We calculated the band gaps of 9 crystals of space group P-6 using HSE06 as implemented in the unnamed plane-wave code, and the results are collected in the following table. The crystal structures used in these calculations had previously been relaxed at the PBEsol level. Unlike the other columns, the mean atomic mass was obtained from the formula rather than from the calculations.

| crystal | band gap (eV) | mean atomic mass (u) |
|---|---|---|
| Ge3Sn3N8 | 2.1 | 49.01 |
| Zr3Si3Sb8 | 0.0 | 95.14 |
| Fe6SiGeB | 0.0 | 49.62 |
| Sc3V3N8 | 1.4 | 28.55 |
| Ge3Sn3P5N3 | 0.0 | 55.07 |
| Si3Ge3N8 | 4.8 | 29.59 |
| Ge3Sn3P2N6 | 0.0 | 51.43 |
| V3In3N8 | 0.9 | 43.52 |
| Zr3Si3N8 | 3.2 | 33.57 |

Ge3Sn3N8 and Fe6SiGeB are almost equal in mean atomic mass, at 49.01 u and 49.62 u, but their band gaps of 2.1 eV and 0.0 eV are clearly distinct. A smaller band gap is mostly found in crystals whose mean atomic mass is higher. Not all pairs follow the trend. For Zr3Si3N8, the mean atomic mass is higher than for Sc3V3N8 (33.57 u against 28.55 u), while the band gap of Zr3Si3N8 (3.2 eV) is larger than that of Sc3V3N8 (1.4 eV).